### Computed band gap and volume per atom of crystals that contain tellurium

For 11 crystals that contain tellurium I computed band gap and volume per atom at the AM05 level in Quantum ESPRESSO. The table gives the values.

```
crystal,band gap (eV),volume per atom (Å³)
CdHgTeSe (R3m),0.00,31.8
CdTe (rock salt),0.00,27.3
Zn2TeS (R3m),0.30,23.6
MgTe (rock salt),0.45,25.9
TeO2 (P4_12_12),2.81,15.0
MgHgTe2 (I-42d),0.79,34.5
Zn2TeSe (P-4m2),0.95,25.2
ZnTe (rock salt),0.00,22.6
Hg2TeSe (P4/mmm),0.00,25.3
ZnCd2Te3 (I-4m2),0.78,32.5
MgCdTe2 (P-4m2),1.46,34.3
```

No clear connection between the band gap and the volume per atom shows up in these results.